For 10 films that contain vanadium, the mean nearest-neighbour distance, maximum atomic spin moment, ionisation energy and electron affinity were calculated with PBEsol in the unnamed plane-wave code and are given below.

| crystal | crystal structure | film | mean nearest-neighbour distance (Å) | max. spin moment of an atom (μB) | ionisation energy (eV) | electron affinity (eV) |
|---|---|---|---|---|---|---|
| V2CuO6(100) | P-1 | 6.9 Å | 1.708 | 0.54 | 6.70 | 6.263 |
| V2Mn2O7(110) | C2/m | 10.0 Å | 1.782 | 3.81 | 5.35 | 4.916 |
| NbVO4(110) | I4_1md | 4.7 Å | 1.851 | 1.28 | 5.07 | 5.009 |
| HfVO4(001) | P2_1/c | 5.1 Å | 1.820 | 0.64 | 4.52 | 4.201 |
| Hf2VSi3C6(11-20) | – | 10 Å, V at the surface | 1.912 | 0.53 | 4.46 | 4.374 |
| MgVO3(010) | Cmcm | 10.1 Å | 1.815 | 0.78 | 4.45 | 3.667 |
| Li10V3Al5Co2O20(100) | – | 10 Å, Co at the surface | 1.855 | 2.28 | 3.61 | 3.523 |
| VTl2CS(11-20) | P-6m2 | 3.5 Å | 2.281 | 0.79 | 3.60 | 3.273 |
| CsVBr3(11-20) | P6_3/mmc | 7.5 Å | 2.772 | 2.44 | 3.01 | 2.700 |
| Li2VAlO4(100) | Pmmn | 6.1 Å | 1.842 | 1.38 | 2.60 | 2.408 |

Of all entries, the electron affinity is largest for V2CuO6(100), at 6.263 eV, and smallest for Li2VAlO4(100), at 2.408 eV. A larger electron affinity mostly goes with a higher ionisation energy. The trend does not hold for NbVO4(110) compared with V2Mn2O7(110). With an electron affinity of 5.009 eV against 4.916 eV, NbVO4(110) still has the lower ionisation energy, 5.07 eV against 5.35 eV.